We report the density of states near the Fermi level, change in volume per atom and distance to the site's neighbours of 11 point defects in crystals that contain copper, calculated at the PBEsol level with the unnamed code.

| crystal | crystal structure | defect | DOS within 0.4 eV of the Fermi level (states/eV per atom) | change in volume (%) | mean distance to neighbours (Å) |
|---|---|---|---|---|---|
| Ni7Cu | Fm-3m | Al-doped, cell of 32 atoms | 1.39 | 0.6 | 2.48 |
| Cu6PtIr3 | P-6m2 | 14.3% Pb | 0.80 | 0.8 | 2.79 |
| CuAg2Sn | Pmm2 | 25% Au | 0.26 | 2.1 | 2.92 |
| ErYCu2 | Heusler | Li-doped, cell of 32 atoms | 1.68 | 1.1 | 3.04 |
| Al2NiCu | P4/mmm | 12.5% Ag | 0.24 | 1.7 | 2.76 |
| MgCu2O3 | Pmmn | 16.7% C | 0.35 | -0.9 | 2.08 |
| CuAsS | Pnma | 25% P | 0.11 | -2.5 | 2.30 |
| SrCuAs | P6_3/mmc | 6.25% Sn | 0.14 | 1.3 | 2.54 |
| Ti2CuAg | P4mm | Zr-doped, cell of 32 atoms | 0.61 | 1.3 | 2.92 |
| CuPd | CsCl type | Co-doped, cell of 32 atoms | 0.91 | -0.7 | 2.52 |
| Al2Cu | I4/mcm | 6.25% Ir | 0.37 | 0.6 | 2.55 |

As a general tendency, the distance to the site's neighbours is larger in crystals whose change in volume per atom is larger. The trend does not hold for Al2NiCu with 12.5% Ag and Li-doped ErYCu2. Although Al2NiCu with 12.5% Ag has the larger change in volume per atom (1.7 % versus 1.1 %), its distance to the site's neighbours of 2.76 Å is smaller than the 3.04 Å of Li-doped ErYCu2.